This table holds calculated shear modulus and band gap for 6 crystals that contain germanium. The method is revPBE, the program GPAW.

| crystal | structure | shear modulus (GPa) | band gap (eV) |
|---|---|---|---|
| SiGe | wurtzite | 54 | 0.380 |
| SiGe7 | P-43m | 43 | 0.000 |
| Si3Ge | P-4m2 | 58 | 0.452 |
| Si5Ge3 | P-43m | 57 | 0.603 |
| SiGe | zinc blende | 55 | 0.688 |
| Mg4GeSn | P4/mmm | 30 | 0.000 |

The shear modulus mostly rises with the band gap: a larger band gap tends to mean a higher shear modulus. Compare SiGe (zinc blende) with Si3Ge: band gap 0.688 eV against 0.452 eV, shear modulus 55 GPa against 58 GPa. The band gap of SiGe (zinc blende) is larger, and still its shear modulus is lower.